Calculated band gap, ionisation energy and electron affinity, films with (11-20) faces that contain oxygen

For 7 films with (11-20) faces that contain oxygen I ran LDA calculations in Quantum ESPRESSO. The table gives the resulting band gap, ionisation energy and electron affinity. The geometries come from an earlier PBE relaxation.

```
crystal	crystal structure	film	band gap (eV)	ionisation energy (eV)	electron affinity (eV)
BaCO3(11-20)	R3m	5.4 Å	4.069	5.604	1.535
MgBeO2(11-20)	P3m1	4.5 Å	3.287	5.812	2.525
LiNbO3(11-20)	R3c	10.4 Å	3.094	6.993	3.899
LaYO3(11-20)	P3m1	7.6 Å	2.892	4.542	1.650
Ba2SO(11-20)	P3m1	9.2 Å	2.017	4.137	2.120
ZnO(11-20)	wurtzite	6.6 Å	1.413	6.544	5.131
Cs2O(11-20)	R-3m	4.3 Å	0.839	2.392	1.553
```

Where the electron affinity is larger, the ionisation energy is mostly higher as well. One exception: Ba2SO(11-20) has a larger electron affinity than BaCO3(11-20), 2.120 eV against 1.535 eV, but its ionisation energy is lower, 4.137 eV against 5.604 eV. Compare BaCO3(11-20) and Cs2O(11-20): electron affinity 1.535 eV and 1.553 eV, nearly equal. Ionisation energy 5.604 eV and 2.392 eV, clearly apart. ZnO(11-20) has the largest electron affinity in the table, 5.131 eV. BaCO3(11-20) has the smallest, 1.535 eV.